## Crystals that contain nickel: maximum zone-centre phonon frequency without LO shift and density

Here we list maximum zone-centre phonon frequency without LO shift and density for 8 crystals that contain nickel. The calculations used r2SCAN and were run in VASP.

| crystal | structure | max. phonon at Γ, no LO shift (cm⁻¹) | density (g/cm³) |
|---|---|---|---|
| Al2Ni | I4/mmm | 457.88 | 4.781 |
| NiAs2 | Pnnm | 292.44 | 7.106 |
| NiGe | Pnma | 279.07 | 8.214 |
| InNi4Ge3 | Im-3m | 243.92 | 8.859 |
| GaNi3 | Cu3Au type | 288.33 | 9.200 |
| NiAg | WC type | 232.91 | 9.936 |
| TaNi2 | I4/mmm | 257.85 | 12.773 |
| Hf2Ni | I4/mcm | 214.42 | 13.052 |

Among these crystals, the maximum zone-centre phonon frequency without LO shift of Al2Ni is highest, at 457.88 cm⁻¹. The maximum zone-centre phonon frequency without LO shift of Hf2Ni is lowest, at 214.42 cm⁻¹. In most cases, the density is lower where the maximum zone-centre phonon frequency without LO shift is higher. This is a tendency, not a rule. One exception is GaNi3. It has a higher maximum zone-centre phonon frequency without LO shift than NiGe (288.33 cm⁻¹ against 279.07 cm⁻¹), but its density is higher (9.200 g/cm³ against 8.214 g/cm³).